The values in the table are not measured but calculated: densities for 9 crystals that contain oxygen, obtained with SevenNet-l3i5 in SevenNet 0.13.0. No calculation is needed for the mean atomic mass, which is determined by the formula alone.

```
crystal      structure  density (g/cm³)  mean atomic mass (u)
HfSiO4           I-4m2             6.50                    45
LiCuO           I4/mmm             4.10                    29
ScAlMgO4           R3m             3.44                    23
GaInSnO5          P2/m             5.95                    48
ReWO6           P4/mmm             6.90                    58
Li2Nb2Se3O3         R3             4.77                    48
CaPdO2          P4/mmm             5.58                    45
Mg2ScTaO6       P4/mmm             4.82                    37
Co2SiO4         spinel             5.03                    30
```

Of the crystals in the table, ReWO6 has the highest density, 6.90 g/cm³, and ScAlMgO4 the lowest, 3.44 g/cm³. Crystals with a higher mean atomic mass mostly have a higher density as well. A case that runs against it is Li2Nb2Se3O3, whose mean atomic mass of 48 u exceeds the 45 u of HfSiO4, while its density of 4.77 g/cm³ is lower than the value for HfSiO4, 6.50 g/cm³. The volume per atom of Li2Nb2Se3O3 is 16.9 Å³, compared with 11.5 Å³ for HfSiO4. This difference outweighs the heavier atoms of Li2Nb2Se3O3, and it explains why Li2Nb2Se3O3 is the less dense crystal.